**Density of states near the Fermi level and work function for a set of films that contain carbon**

The table below lists the density of states near the Fermi level and work function of 8 films that contain carbon. I calculate all values with PBEsol in GPAW.

```
crystal         crystal structure                     film  DOS within 0.2 eV of the Fermi level (states/eV per atom)  work function (eV)
Sr2AuC(001)                     –  10 Å, Au at the surface                                                      0.983                2.92
Hf4CN(010)                   Cmmm                   11.3 Å                                                      0.712                3.47
Hf2TiC3(001)                 Immm                    9.6 Å                                                      0.257                3.34
Ge5C(11-20)                  P3m1                    5.7 Å                                                      0.356                4.62
TaC(11-20)                WC type                    9.1 Å                                                      0.552                4.17
LaC2(001)                  I4/mmm                   13.1 Å                                                      0.335                4.14
TiTaSiC(11-20)                  –    7 Å, C at the surface                                                      0.624                4.80
VMoC(100)                   I-4m2                    8.3 Å                                                      0.923                4.35
```

I see no clear relation between the work function and the density of states near the Fermi level in this table.